Computed band gaps for crystals of space group P4/mmm

We calculated the band gaps of 13 crystals of space group P4/mmm with HSE06@PBE in GPAW. The table collects the results. The structures had been relaxed with PBE before these calculations. The mean atomic mass follows from the formula and is not a calculated result.

```
crystal     mean atomic mass (u)  band gap (eV)
RbHf2AlS6                  66.18           1.27
GaAlN2                     31.18           2.13
Tl2IBr                    153.89           2.55
Ca6BiPCl6                  49.51           2.73
Ca6SbPCl6                  43.28           2.82
Ca6AsPCl6                  39.93           2.93
BaSrSO                     68.25           3.34
Li4SeS                     23.13           3.84
LaGa2BiO6                  58.33           3.90
NaLiTa2O6                  48.78           4.07
LiMg6GaO8                  21.91           4.09
Ba3Zr2HfO9                 61.13           5.04
Cs2BrCl                    95.29           5.58
```

In the table, the largest band gap belongs to Cs2BrCl (5.58 eV) and the smallest band gap to RbHf2AlS6 (1.27 eV). For these crystals, band gap and mean atomic mass are not clearly related.